All values below are calculated results, not measurements: defect formation energy and maximum shift of a host atom of 16 point defects in crystals that contain aluminium, obtained with PBE using the unnamed plane-wave code.

| crystal | crystal structure | defect | defect formation energy (eV) | max. shift of a host atom (Å) |
|---|---|---|---|---|
| MnAl2O4 | spinel | Mn vacancy, cell of 27 atoms | 3.539 | 0.181 |
| AlGa3P4 | Amm2 | P vacancy (next to 1 Al and 3 Ga), cell of 31 atoms | 3.505 | 0.240 |
| Sc3AlN4 | I4/mmm | N vacancy (next to 1 Al and 5 Sc), cell of 31 atoms | 3.436 | 0.108 |
| AlInP2 | P-4m2 | P interstitial, cell of 33 atoms | 3.225 | 1.018 |
| AlN | – | N vacancy, sheet, cell of 31 atoms | 3.127 | 0.055 |
| Cr4AlCuS8 | F-43m | Cr vacancy, cell of 27 atoms | 3.056 | 0.184 |
| Al2Ga5As6P | R3m | P interstitial, cell of 43 atoms | 2.861 | 0.819 |
| YAl2 | cubic Laves | Y vacancy, cell of 47 atoms | 2.407 | 0.226 |
| Al6CoIr5 | Cmmm | Al-on-Ir antisite (site 3 of 3), cell of 36 atoms | 2.266 | 0.063 |
| AlCuSnO4 | Imma | Cu interstitial, cell of 29 atoms | 2.122 | 0.505 |
| Ca3Al2Ge2 | Immm | Ge interstitial, cell of 36 atoms | 1.039 | 1.248 |
| Y3Ti3Al2C2 | P4mm | Ti interstitial, cell of 31 atoms | 1.034 | 1.091 |
| AlCu | R-3m | Cu-on-Al antisite, cell of 32 atoms | -0.197 | 0.054 |
| GaAlAs2 | P-4m2 | Al-on-Ga antisite, cell of 64 atoms | -0.289 | 0.008 |
| Al2Ga2AsPN2 | P2 | O interstitial, cell of 33 atoms | -1.102 | 0.821 |
| Zn3Al5Au4 | P-42m | O interstitial, cell of 25 atoms | -2.062 | 0.915 |

I see no consistent connection between defect formation energy and maximum shift of a host atom in these data. The largest maximum shift of a host atom in the table belongs to the Ge interstitial in Ca3Al2Ge2 (1.248 Å), the smallest to the Al-on-Ga antisite in GaAlAs2 (0.008 Å). Only neutral defects are considered, and their energies take the pure elements as the source and sink of atoms.